## Table of effective electron mass and band gap for crystals of space group I-42m

Calculations with GLLB-SC in GPAW 26.7.0 supplied the effective electron mass and band gap shown below for 12 crystals of space group I-42m. The crystal structures had previously been relaxed with PBEsol. The mean atomic mass requires no calculation beyond the formula itself.

```
crystal     mean atomic mass (u)  electron mass (mₑ)  band gap (eV)
ScAl2BiO6                     40               0.398          4.908
K3NbO8                        28               4.283          5.403
ZnTl2GeSe4                   108               0.457          1.083
Zr3HfO8                       48               1.061          7.306
Ga3AlAs4                      67               0.075          1.532
HfSn3O8                       55               0.293          3.786
GaAl3N4                       26               0.299          5.474
ZrHf3O8                       63               1.125          7.635
Hf3SnO8                       65               0.680          6.392
KAg2PS4                       52               0.257          2.418
Cd4TeSeS2                     90               0.122          1.599
TiCu4S4                       48               0.825          2.510
```

At one end of the range stands K3NbO8, with an effective electron mass of 4.283 mₑ. At the other stands Ga3AlAs4, with 0.075 mₑ. Crystals with a larger effective electron mass tend to have a larger band gap as well, although the relation is not strict. One exception is TiCu4S4: its effective electron mass of 0.825 mₑ is larger than the 0.299 mₑ of GaAl3N4, but its band gap, 2.510 eV, is smaller than that of GaAl3N4, 5.474 eV. ZnTl2GeSe4 and HfSn3O8 also depart from the tendency: ZnTl2GeSe4 has the larger effective electron mass (0.457 mₑ against 0.293 mₑ), yet its band gap of 1.083 eV is smaller than the 3.786 eV of HfSn3O8.